This table gives calculated values of the minimum direct gaps for 13 crystals that contain antimony. The calculations used HSE06 and were carried out in VASP. The crystal structures used in these calculations had previously been relaxed with PBE. Unlike the other quantities, the mean atomic mass is determined by the formula alone and was not calculated.

```
crystal     structure  mean atomic mass (u)  minimum direct gap (eV)
Li2NbSbO6        Amm2                 32.45                    3.090
LaSbO3         P2_1/m                 61.73                    3.032
LaLu2SbO6         R32                 70.66                    1.832
Al5Sb2P3          R3m                 47.14                    1.230
Al4SbAs2P        P3m1                 51.31                    1.127
Al2SbP            R3m                 51.67                    1.079
Al2SbAs          P3m1                 62.66                    0.968
AlGaSbAs         Pmm2                 73.35                    0.913
AlInSbAs         P3m1                 84.62                    0.551
TlSbTe2          R-3m                145.34                    0.397
Sb2Te2S          C2/m                106.16                    0.384
GaIn2SbAs2       P3m1                 95.16                    0.206
In2SbP          P-4m2                 95.59                    0.202
```

The values of the minimum direct gap span the interval between 0.202 eV, found for In2SbP, and 3.090 eV, found for Li2NbSbO6. A higher mean atomic mass is, for the most part, accompanied by a smaller minimum direct gap.

A counterexample is provided by LaLu2SbO6 and Al2SbP. With a mean atomic mass of 70.66 u, LaLu2SbO6 exceeds the 51.67 u of Al2SbP in this respect, yet its minimum direct gap is larger: 1.832 eV, as opposed to 1.079 eV for Al2SbP. Among the crystals in the table, 3 contain oxygen. Their mean minimum direct gap is 2.651 eV, compared with 0.706 eV for the remainder.